Calculated volume per atom and density of crystals that contain tungsten

The volume per atom and density of 12 crystals that contain tungsten were calculated with vdW-DF-C09 by means of SIESTA 5.4.2. The values are reported in the table below. The column of mean atomic masses is derived from the formulae and does not depend on the calculations.

```
crystal	volume per atom (Å³)	density (g/cm³)	mean atomic mass (u)
Sr2MgWS6 (I4/m)	21.6	4.436	57.57
WS3 (ReO3 type)	25.2	4.613	70.00
TaNbW2S8 (P-6m2)	18.0	6.907	74.83
WAs2 (I4/mmm)	18.0	10.273	111.23
Ti2WMoSi4 (Pmm2)	14.6	6.945	60.98
WMoO6 (Pm)	12.3	6.366	46.97
TaWO4 (I-4m2)	11.1	10.655	71.46
TaNbW2Se8 (P-6m2)	20.8	8.457	106.11
ReWMo2S8 (P-6m2)	17.2	6.571	68.20
WAsI (Pm)	22.8	9.380	128.55
Ti2NbWSi4 (Pmm2)	14.9	6.742	60.60
TaNbW2Te8 (P-6m2)	25.5	9.024	138.53
```

Among the crystals listed, TaWO4 has the highest density, at 10.655 g/cm³, whereas the lowest density, 4.436 g/cm³, belongs to Sr2MgWS6. Crystals with a higher density tend to have a higher mean atomic mass as well.

Comparison of TaWO4 with TaNbW2Te8 shows a departure from this pattern. The density of TaWO4 is higher (10.655 g/cm³ compared with 9.024 g/cm³), whereas its mean atomic mass is lower (71.46 u compared with 138.53 u). TaNbW2Te8 is the less dense of the two even though its atoms are heavier. The reason is that they take up more room: the volume per atom is 25.5 Å³ for TaNbW2Te8, against 11.1 Å³ for TaWO4. Another deviation is observed for Ti2NbWSi4 and WS3. Of the two, the higher density belongs to Ti2NbWSi4, at 6.742 g/cm³ against 4.613 g/cm³, whereas the mean atomic mass of Ti2NbWSi4 is lower, at 60.60 u against 70.00 u. That WS3 is less dense than Ti2NbWSi4, although its atoms are heavier, is due to the greater room they occupy. Each atom in WS3 takes up 25.2 Å³ on average, as against 14.9 Å³ in Ti2NbWSi4. Averaged over the 4 crystals that contain sulfur, the density amounts to 5.632 g/cm³. For the rest of the table the corresponding mean is 8.480 g/cm³. In the series TaNbW2S8 6.907 g/cm³, TaNbW2Se8 8.457 g/cm³, TaNbW2Te8 9.024 g/cm³, in which a single element is replaced by the next one down its group, the density rises at each step.